## Table of density, volume per atom and density of states near the Fermi level: crystals that contain molybdenum

Below are the density, volume per atom and density of states near the Fermi level for 8 crystals that contain molybdenum. All values are my own calculations, done with RPBE in the unnamed plane-wave code.

```json
[
  {"crystal": "TiMoN2", "structure": "P-6m2", "density (g/cm³)": 7.16, "volume per atom (Å³)": 9.969, "DOS within 0.2 eV of the Fermi level (states/eV per atom)": 0.61},
  {"crystal": "HfMoN2", "structure": "P-6m2", "density (g/cm³)": 11.32, "volume per atom (Å³)": 11.096, "DOS within 0.2 eV of the Fermi level (states/eV per atom)": 0.63},
  {"crystal": "ZrMoN2", "structure": "P-6m2", "density (g/cm³)": 7.98, "volume per atom (Å³)": 11.200, "DOS within 0.2 eV of the Fermi level (states/eV per atom)": 0.51},
  {"crystal": "WMoN", "structure": "P2/m", "density (g/cm³)": 13.21, "volume per atom (Å³)": 12.310, "DOS within 0.2 eV of the Fermi level (states/eV per atom)": 0.57},
  {"crystal": "Ba2FeMoO6", "structure": "Fm-3m", "density (g/cm³)": 6.27, "volume per atom (Å³)": 13.847, "DOS within 0.2 eV of the Fermi level (states/eV per atom)": 0.22},
  {"crystal": "CuRh2Mo2", "structure": "I4mm", "density (g/cm³)": 10.53, "volume per atom (Å³)": 14.551, "DOS within 0.2 eV of the Fermi level (states/eV per atom)": 0.82},
  {"crystal": "CuAg2Mo2", "structure": "I4mm", "density (g/cm³)": 9.79, "volume per atom (Å³)": 15.990, "DOS within 0.2 eV of the Fermi level (states/eV per atom)": 0.80},
  {"crystal": "NbW2Mo", "structure": "Pmmm", "density (g/cm³)": 13.86, "volume per atom (Å³)": 16.674, "DOS within 0.2 eV of the Fermi level (states/eV per atom)": 0.43}
]
```

CuRh2Mo2 has the highest density of states near the Fermi level in the table, 0.82 states/eV per atom, and Ba2FeMoO6 has the lowest density of states near the Fermi level, 0.22 states/eV per atom. In this set, knowing the density of a crystal tells me little about its density of states near the Fermi level.